Calculated density and minimum direct gap of crystals of three elements

This section reports density and minimum direct gap of 8 crystals of three elements, computed with PBE+D3(BJ) in GPAW.

```
crystal    structure  density (g/cm³)  minimum direct gap (eV)
HfPtSe4         C2/m             8.40                      0.5
Hf5Se7S3          Cm             7.24                      0.6
SnSeS         Pmn2_1             5.29                      0.7
Mo4Te3Se5         Pm             7.52                      0.9
W3MoS8           R3m             7.23                      1.6
SbOF            Pnma             5.35                      3.5
Rb2HgF4       I4/mmm             5.05                      3.5
HfTiF8            P2             4.27                      4.7
```

There is a tendency for the density to be lower in crystals whose minimum direct gap is larger, with some exceptions. The tendency does not hold for W3MoS8 compared with SnSeS. With a larger minimum direct gap (1.6 eV, against 0.7 eV for SnSeS), W3MoS8 has a higher density, 7.23 g/cm³ against 5.29 g/cm³.